The following values of work function and density of states near the Fermi level were obtained by calculation for 7 films with (100) faces. All calculations used LDA as implemented in CP2K. Structural relaxation had been carried out earlier with PBE, not with the method of these calculations.

| crystal | crystal structure | film | work function (eV) | DOS within 0.2 eV of the Fermi level (states/eV per atom) |
|---|---|---|---|---|
| Zr3Ga2(100) | P4/mbm | 11.0 Å | 3.98 | 1.31 |
| TiVCo2Si2(100) | Pmn2_1 | 3.6 Å | 4.76 | 1.13 |
| KIn4(100) | I4/mmm | 7.4 Å | 3.74 | 0.62 |
| TiSi(100) | Pnma | 9.8 Å | 3.17 | 0.57 |
| CoCuSi2(100) | Pmn2_1 | 5.1 Å | 4.70 | 0.46 |
| CoNiSiGe(100) | P2_1 | 13.7 Å | 4.71 | 0.46 |
| Ca3Al2GaSb(100) | Imm2 | 8.6 Å | 3.68 | 0.42 |

Within this set, the density of states near the Fermi level gives no clear indication of the work function.